### Table of mean nearest-neighbour distance, density and band gap, crystals that contain sodium

Calculations with PBE in CP2K were carried out for 15 crystals that contain sodium. The table gives the resulting mean nearest-neighbour distance, density and band gap. The mean atomic mass is derived from the formula alone and does not come from the calculations.

<table>
<tr><th>crystal</th><th>mean nearest-neighbour distance (Å)</th><th>density (g/cm³)</th><th>mean atomic mass (u)</th><th>band gap (eV)</th></tr>
<tr><td>KNaPbPN (Pmm2)</td><td>2.61</td><td>3.813</td><td>63</td><td>0.000</td></tr>
<tr><td>Na5Li3HfO6 (R3)</td><td>2.10</td><td>3.726</td><td>27</td><td>3.036</td></tr>
<tr><td>NaLi2H3 (P-3m1)</td><td>2.13</td><td>1.101</td><td>7</td><td>3.847</td></tr>
<tr><td>Na5Li3O4 (P-43m)</td><td>2.29</td><td>2.172</td><td>17</td><td>2.450</td></tr>
<tr><td>NaLiSc2F8 (P2/m)</td><td>2.12</td><td>3.087</td><td>23</td><td>5.960</td></tr>
<tr><td>NaSbSeS (R3m)</td><td>2.86</td><td>4.248</td><td>64</td><td>0.815</td></tr>
<tr><td>NaClO4 (Cmcm)</td><td>1.66</td><td>2.276</td><td>20</td><td>4.872</td></tr>
<tr><td>NaAgPdH4 (I-4m2)</td><td>1.88</td><td>4.822</td><td>34</td><td>0.240</td></tr>
<tr><td>NaGaO2 (P6_3/mmc)</td><td>2.07</td><td>3.996</td><td>31</td><td>1.037</td></tr>
<tr><td>Na7LiO4 (P-43m)</td><td>2.37</td><td>2.264</td><td>19</td><td>1.939</td></tr>
<tr><td>BaNaGaF6 (P312)</td><td>2.06</td><td>3.770</td><td>38</td><td>5.969</td></tr>
<tr><td>NaSn2As2 (C2/m)</td><td>2.82</td><td>4.978</td><td>82</td><td>0.000</td></tr>
<tr><td>NaTaO3 (R3c)</td><td>2.06</td><td>6.921</td><td>50</td><td>2.675</td></tr>
<tr><td>NaTaSO2 (P4/mmm)</td><td>2.23</td><td>5.779</td><td>54</td><td>1.403</td></tr>
<tr><td>Na2ICl (R-3m)</td><td>3.01</td><td>2.997</td><td>52</td><td>3.164</td></tr>
</table>

Crystals with a higher mean atomic mass tend to have a higher density as well. NaSbSeS and NaTaO3 run against this tendency. NaSbSeS has the higher mean atomic mass of the two (64 u against 50 u), yet its density is lower (4.248 g/cm³ against 6.921 g/cm³). The volume per atom of NaSbSeS is 25.0 Å³, whereas that of NaTaO3 is 12.1 Å³. This difference accounts for NaSbSeS being the less dense crystal, even though its atoms are heavier. Likewise, Na2ICl does not follow the tendency when set beside NaGaO2. Its mean atomic mass is higher (52 u against 31 u for NaGaO2), and yet its density (2.997 g/cm³) is lower than that of NaGaO2 (3.996 g/cm³). Density follows from the mean atomic mass and the volume per atom. For Na2ICl the larger volume per atom, 28.9 Å³ against 13.0 Å³ for NaGaO2, more than compensates for its heavier atoms, so Na2ICl is the less dense. The highest density in the table belongs to NaTaO3, at 6.921 g/cm³. The lowest belongs to NaLi2H3, at 1.101 g/cm³. Of the crystals in the table, 5 contain lithium. Their mean density is 2.470 g/cm³, while that of the other crystals is 4.360 g/cm³.